# Computed values of Fermi velocity, density of states near the Fermi level and mean nearest-neighbour distance for crystals of three elements

For 16 crystals of three elements, the Fermi velocity, density of states near the Fermi level and mean nearest-neighbour distance were calculated with PBEsol, using VASP 6.6.1, and the results are collected in the following table.

```
crystal,structure,mean Fermi velocity (×10⁵ m/s),DOS within 0.2 eV of the Fermi level (states/eV per atom),mean nearest-neighbour distance (Å)
Mn2NCl,P3m1,1.9,0.80,1.9479
Zn2NF,R3m,2.6,0.16,1.9618
MnAgO2,R-3m,2.7,0.50,1.9982
FeCo2Pt,Pmmm,2.9,1.00,2.4712
FeNiB2,Amm2,3.0,0.46,1.9512
MgIr2Ge,Heusler,3.1,0.34,2.6333
TiAl2Cu,R3m,3.2,0.58,2.6611
TiCu2Ag,F-43m,3.2,0.80,2.6230
Co2RuMo,P4/mmm,3.2,0.87,2.5634
TiNbAl2,I-4m2,3.3,0.68,2.7220
TaInNi2,Heusler,3.6,0.57,2.6413
Cu2PtRh,C2/m,3.8,0.97,2.6094
AlNi2Cu,Pmm2,4.0,0.54,2.4704
NbGaNi2,P4/mmm,4.5,0.68,2.5158
GaGeSn2,Cm,9.3,0.43,2.7226
Mg2AuSn,F-43m,9.6,0.49,2.9804
```

At one end of the range lies FeCo2Pt, whose density of states near the Fermi level of 1.00 states/eV per atom is the highest in the table. At the other end lies Zn2NF, with 0.16 states/eV per atom. No clear relation between the density of states near the Fermi level and the mean nearest-neighbour distance can be seen in this table.